We list below the lattice parameter c and mean nearest-neighbour distance of 6 crystals of space group Pmmm. None of these numbers is measured: all come from PBE+D3(BJ) calculations run in VASP.

| crystal | c (Å) | mean nearest-neighbour distance (Å) |
|---|---|---|
| Li2SiPbO4 | 7.153 | 1.95 |
| Te3O4 | 8.555 | 2.09 |
| Ag2SiPbO4 | 7.929 | 2.14 |
| VSbI4Cl4 | 9.412 | 2.56 |
| NbSbI4Cl4 | 9.461 | 2.62 |
| BiSbI4Cl4 | 8.942 | 2.74 |

The lattice parameter c ranges from 7.153 Å for Li2SiPbO4 up to 9.461 Å for NbSbI4Cl4. On the whole, the mean nearest-neighbour distance is larger where the lattice parameter c is larger, although this is a tendency and not a strict rule. One exception: Te3O4 has a larger lattice parameter c than Ag2SiPbO4 (8.555 Å against 7.929 Å), while its mean nearest-neighbour distance is smaller (2.09 Å against 2.14 Å). Splitting the table in two, we find a mean lattice parameter c of 7.879 Å for the 3 crystals that contain oxygen and of 9.272 Å for the rest.